# Calculated band gap, volume per atom and density of crystals that contain sulfur

For this exercise I calculated the band gap, volume per atom and density of 14 crystals that contain sulfur with r2SCAN+rVV10+SOC, running the unnamed code, and collected the results in the table below.

\begin{tabular}{lrrr}
\hline
crystal & band gap (eV) & volume per atom (Å³) & density (g/cm³) \\
\hline
LiMg2GaS4 (I-42m) & 3.8 & 21.2 & 2.5 \\
KMg2GaS4 (I-42m) & 3.3 & 22.7 & 2.6 \\
Mg2GaAgS4 (I-42m) & 2.6 & 21.9 & 3.4 \\
Ga3InS4 (P3m1) & 1.7 & 22.6 & 4.1 \\
HfS2 (CdI2 type) & 1.3 & 22.3 & 6.0 \\
InS (P6\_3/mmc) & 1.3 & 26.4 & 4.6 \\
ZrHfS4 (P2/m) & 1.2 & 22.6 & 4.9 \\
ZrS2 (CdI2 type) & 1.2 & 22.8 & 3.8 \\
Bi2Te2S (R-3m) & 0.3 & 31.7 & 7.4 \\
PbBi2Te2S2 (R-3m) & 0.2 & 30.1 & 7.4 \\
H2C6S2I2O (P-1) & 0.0 & 16.6 & 3.1 \\
InGe2BiS5 (P3m1) & 0.0 & 22.4 & 5.2 \\
ReTeS (R3m) & 0.0 & 21.1 & 9.1 \\
NbWMo2S8 (P-6m2) & 0.0 & 18.4 & 5.4 \\
\hline
\end{tabular}

The volume per atom ranges from 16.6 Å³ for H2C6S2I2O up to 31.7 Å³ for Bi2Te2S. The band gap and volume per atom columns show no clear relation to each other. The 3 crystals that contain bismuth have a mean volume per atom of 28.1 Å³. For the others the mean is 21.7 Å³.